### Crystals that contain oxygen and their longitudinal speed of sound, Poisson's ratio and transverse speed of sound

The table below lists longitudinal speed of sound, Poisson's ratio and transverse speed of sound for 13 crystals that contain oxygen. All values are calculated, using PBE+D3(BJ) in SIESTA.

| crystal | structure | longitudinal speed of sound (km/s) | Poisson's ratio | transverse speed of sound (km/s) |
|---|---|---|---|---|
| MgO | rock salt | 9.75 | 0.16 | 6.191 |
| Mg3CdO4 | Pm-3m | 7.54 | 0.23 | 4.451 |
| AlGaIn2O6 | P-6m2 | 6.75 | 0.31 | 3.560 |
| MgCdO2 | P4/mmm | 6.24 | 0.28 | 3.471 |
| MgZn6O7 | Imm2 | 6.17 | 0.38 | 2.707 |
| Sr2InSbO6 | P4/mmm | 5.81 | 0.31 | 3.075 |
| Ba2InSbO6 | P4/mmm | 5.75 | 0.23 | 3.388 |
| Zn3CdO4 | P-43m | 5.71 | 0.41 | 2.245 |
| MgZn3Cd2O6 | C2 | 5.28 | 0.39 | 2.218 |
| CaZn3O4 | P-43m | 5.28 | 0.42 | 1.999 |
| Ba2LaSbO6 | C2/m | 5.01 | 0.37 | 2.245 |
| MgGeO2 | P2_1/m | 4.96 | 0.31 | 2.620 |
| Cd4S3O | P-43m | 4.01 | 0.42 | 1.523 |

The highest longitudinal speed of sound in the table belongs to MgO (9.75 km/s). The lowest belongs to Cd4S3O (4.01 km/s). Transverse speed of sound and longitudinal speed of sound tend to go together. Where the transverse speed of sound is higher, the longitudinal speed of sound is usually higher too. The trend breaks for MgGeO2 and MgZn3Cd2O6. Their transverse speeds of sound are 2.620 km/s and 2.218 km/s, their longitudinal speeds of sound 4.96 km/s and 5.28 km/s. So MgGeO2 has the higher transverse speed of sound but a lower longitudinal speed of sound.